# The mean nearest-neighbour distance, layer spacing and minimum direct gap of selected sheets that contain tungsten, as calculated

This data set lists the mean nearest-neighbour distance, layer spacing and minimum direct gap of 19 sheets that contain tungsten, all calculated with PBE+D3(BJ) in VASP 6.6.1.

| crystal | form | mean nearest-neighbour distance (Å) | layer spacing (Å) | minimum direct gap (eV) |
|---|---|---|---|---|
| WO2 | 4 layers | 2.052 | 5.040 | 1.573 |
| WS3 | 3 layers | 2.202 | 5.598 | 1.062 |
| Au2WS4 | 3 layers | 2.328 | 5.167 | 1.020 |
| TiWMoS6 | 2 layers | 2.393 | 5.922 | 0.229 |
| WMoS4 | 3 layers | 2.403 | 6.072 | 1.572 |
| WS2 | parallel, S over W | 2.409 | 6.068 | 1.845 |
| W2Mo2SeS7 | 2 layers | 2.413 | 6.119 | 1.428 |
| W4TeS7 | 2 layers | 2.434 | 6.329 | 1.112 |
| W2MoTeS5 | 2 layers | 2.435 | 6.318 | 1.208 |
| W4Se3S5 | 2 layers | 2.439 | 6.195 | 1.392 |
| WMoTeS3 | 2 layers | 2.451 | 6.416 | 0.857 |
| WSeS | parallel, Se over a hollow | 2.454 | 6.213 | 1.271 |
| WMo2Se4S2 | 2 layers | 2.471 | 6.282 | 1.489 |
| W2Se3S | 3 layers | 2.472 | 6.347 | 1.020 |
| WTeS | turned 180°, S over a hollow | 2.525 | 6.582 | 0.552 |
| WMoSe4 | 4 layers | 2.532 | 6.386 | 1.173 |
| WSe2 | parallel, Se over W | 2.538 | 6.407 | 1.598 |
| WMoTe3S | 3 layers | 2.564 | 6.766 | 0.535 |
| WTeSe | parallel, Se over a hollow | 2.607 | 6.688 | 0.841 |

As a rule, though not without exceptions, the crystals whose layer spacing is larger are also those whose mean nearest-neighbour distance is larger. One departure from this trend is W4TeS7: its layer spacing of 6.329 Å is larger than that of WSeS (6.213 Å), yet its mean nearest-neighbour distance, 2.434 Å, is smaller than the 2.454 Å of WSeS. The layer spacing is largest for WMoTe3S, with 6.766 Å, and smallest for WO2, with 5.040 Å.